## Calculated minimum direct gaps of crystals that contain gallium

Calculations with GLLB-SC in GPAW give the minimum direct gaps of the 8 crystals that contain gallium listed in the table below. The crystal structures had been relaxed beforehand with another method, PBE. The mean atomic mass needs no calculation of this kind, since the formula determines it.

\begin{tabular}{lrrr}
\hline
crystal & structure & minimum direct gap (eV) & mean atomic mass (u) \\
\hline
AlGaCu2O4 & C2/m & 2.7 & 35.97 \\
Al2GaInN4 & Cm & 2.8 & 36.82 \\
Al3Ga3AsP5 & P1 & 2.6 & 43.33 \\
YGa3N4 & Pc & 3.0 & 44.26 \\
YGa3N4 & Pm & 2.6 & 44.26 \\
GaInP2 & R3m & 1.2 & 61.62 \\
GaIn3P4 & P-43m & 1.4 & 67.26 \\
Al2Ga2SbAs3 & Cm & 1.1 & 67.49 \\
\hline
\end{tabular}

The largest minimum direct gap in the table belongs to YGa3N4 (Pc) (3.0 eV), the smallest to Al2Ga2SbAs3 (1.1 eV). Crystals with a higher mean atomic mass tend to have a smaller minimum direct gap, though the rule is not without exceptions.

Exceptions exist, and YGa3N4 (Pc) and AlGaCu2O4 provide one. Although YGa3N4 (Pc) has the higher mean atomic mass of the two, 44.26 u against 35.97 u, its minimum direct gap of 3.0 eV is larger than that of AlGaCu2O4, 2.7 eV. It is useful to split the table. The 3 crystals that contain nitrogen average 2.8 eV in minimum direct gap, while the others average 1.8 eV.